### Crystals with the half-Heusler structure that contain antimony: calculated band gaps

For 7 crystals with the half-Heusler structure that contain antimony, band gaps were computed using LDA in Elk, and the results are collected below. Before these calculations, all structures had been relaxed using PBEsol. The mean atomic mass is not a calculated result. It follows directly from the formula.

| crystal | band gap (eV) | mean atomic mass (u) |
|---|---|---|
| ScNiSb | 0.278 | 75.14 |
| TiNiSb | 0.000 | 76.11 |
| VFeSb | 0.282 | 76.18 |
| MnNiSb | 0.000 | 78.46 |
| YNiSb | 0.299 | 89.79 |
| ScPdSb | 0.306 | 91.05 |
| ScPtSb | 0.678 | 120.60 |

A higher mean atomic mass tends to come with a larger band gap in this set. Compare MnNiSb with ScNiSb. The mean atomic mass of MnNiSb is 78.46 u, that of ScNiSb 75.14 u, and yet the band gap of MnNiSb (0.000 eV) is smaller than that of ScNiSb (0.278 eV). Splitting the table, the 4 crystals that contain nickel give a mean band gap of 0.144 eV, and the remaining ones 0.422 eV.